# The band gaps of some crystals of space group I4_1/amd

Below are 11 crystals of space group I4_1/amd. Their band gaps come from calculations with LDA in VASP 6.6.1. The crystal structures were relaxed with r2SCAN before these calculations. We did not calculate the mean atomic mass. It comes directly from the formula of each crystal.

\begin{tabular}{lrr}
\hline
crystal & band gap (eV) & mean atomic mass (u) \\
\hline
SiO2 & 6.24 & 20.03 \\
BSbO4 & 1.69 & 32.76 \\
ZrO2 & 3.82 & 41.07 \\
HfSiO4 & 5.27 & 45.10 \\
MoB & 0.00 & 53.38 \\
SiGe2 & 0.40 & 57.78 \\
CsReO4 & 4.20 & 63.85 \\
IrO2 & 0.00 & 74.74 \\
InCuSe2 & 0.00 & 84.08 \\
Sn & 0.00 & 118.71 \\
La2BiTe & 0.00 & 153.60 \\
\hline
\end{tabular}

- 6 crystals in the table contain oxygen. Their mean band gap is 3.54 eV. The other crystals have a mean band gap of 0.08 eV.
- There is a trend in the table. Crystals with a larger band gap tend to have a lower mean atomic mass.
- Compare HfSiO4 with BSbO4. The band gap is larger for HfSiO4 (5.27 eV) than for BSbO4 (1.69 eV). But the mean atomic mass of HfSiO4 (45.10 u) is higher than that of BSbO4 (32.76 u).

Band gaps from LDA are usually smaller than measured ones.